Calculated outward shift of the neighbours, defect formation energy and maximum shift of a host atom for point defects in crystals that contain gallium

Below are calculated values of the outward shift of the neighbours, defect formation energy and maximum shift of a host atom for 9 point defects in crystals that contain gallium, obtained with SevenNet-0+D3(BJ) in SevenNet.

| crystal | crystal structure | defect | mean outward shift of neighbours (Å) | defect formation energy (eV) | max. shift of a host atom (Å) |
|---|---|---|---|---|---|
| LaGa2BiO6 | R3 | Ga vacancy (site 2 of 2), cell of 29 atoms | 0.195 | 6.725 | 0.450 |
| ScAl2GaO6 | R3 | Sc vacancy, cell of 39 atoms | 0.141 | 12.734 | 0.183 |
| Ga2In2Se3S | P3m1 | Se-on-S antisite, +1% biaxial strain in the (0001) plane, cell of 32 atoms | 0.046 | 0.146 | 0.049 |
| Ga2TeSe | P-6m2 | Te-on-Se antisite, cell of 32 atoms | 0.082 | 0.414 | 0.089 |
| Sr6AlGaN6 | P-6 | N vacancy (next to 1 Ga), cell of 27 atoms | -0.070 | 1.162 | 0.221 |
| Al2GaInN4 | Cm | Ga vacancy (site 1 of 2), cell of 31 atoms | 0.229 | 7.481 | 0.286 |
| AlGaInP3 | Cm | In-on-P antisite (next to 2 Al, 1 Ga and 1 In), +1.6% biaxial strain in the (100) plane, cell of 36 atoms | 0.227 | 2.204 | 0.271 |
| Ga2NiS4 | – | S vacancy (4-fold site), sheet, cell of 27 atoms | -0.314 | 0.997 | 1.288 |
| GaInAs2 | R3m | In-on-As antisite (next to 1 Ga and 3 In), cell of 28 atoms | 0.105 | 1.342 | 0.300 |

- Across the table, the defect formation energy ranges from 0.146 eV for the Se-on-S antisite in Ga2In2Se3S to 12.734 eV for the Sc vacancy in ScAl2GaO6.
- The defect formation energy tends to follow the outward shift of the neighbours, being higher for most crystals whose outward shift of the neighbours is larger.
- The Se-on-S antisite in Ga2In2Se3S and the S vacancy in Ga2NiS4 run against this tendency. Although the outward shift of the neighbours of the Se-on-S antisite in Ga2In2Se3S is larger, 0.046 Å as against -0.314 Å, its defect formation energy (0.146 eV) is lower than that of the S vacancy in Ga2NiS4 (0.997 eV).
- Although the outward shift of the neighbours is almost identical for the Ga vacancy in Al2GaInN4 (0.229 Å) and the In-on-P antisite in AlGaInP3 (0.227 Å), the defect formation energy is 7.481 eV for the former and 2.204 eV for the latter.
- The 4 crystals that contain aluminium have a mean defect formation energy of 5.895 eV, compared with 1.925 eV for the others.

The defects are neutral, and their energies are for atoms exchanged with the pure elements.